### Minimum direct gap, density and effective electron mass of crystals of space group Pm

For 7 crystals of space group Pm, the minimum direct gap, density and effective electron mass given below were obtained from PBE calculations performed with VASP.

<table>
<tr><th>crystal</th><th>minimum direct gap (eV)</th><th>density (g/cm³)</th><th>electron mass (mₑ)</th></tr>
<tr><td>GaAl3N4</td><td>3.39</td><td>3.931</td><td>0.271</td></tr>
<tr><td>YGa2BN4</td><td>1.93</td><td>5.345</td><td>0.227</td></tr>
<tr><td>Zn2Al2GaInO8</td><td>1.82</td><td>5.337</td><td>0.254</td></tr>
<tr><td>YScBN3</td><td>0.98</td><td>3.958</td><td>0.686</td></tr>
<tr><td>AlInB2N4</td><td>0.76</td><td>4.345</td><td>0.315</td></tr>
<tr><td>Al3BP2N2</td><td>0.75</td><td>2.836</td><td>0.369</td></tr>
<tr><td>BeCd2HgSe4</td><td>0.46</td><td>5.891</td><td>0.068</td></tr>
</table>

Crystals with a higher density tend to have a smaller effective electron mass. Not all crystals follow this pattern. The density is higher for YScBN3 (3.958 g/cm³) than for GaAl3N4 (3.931 g/cm³), whereas the effective electron mass of YScBN3 (0.686 mₑ) is larger than that of GaAl3N4 (0.271 mₑ). Separating the 4 crystals that contain aluminium from the others gives mean values of the density of 4.112 g/cm³ and 5.065 g/cm³, respectively. For GaAl3N4 and YScBN3, the density is almost equal (3.931 g/cm³ and 3.958 g/cm³), but the effective electron mass is 0.271 mₑ and 0.686 mₑ, respectively.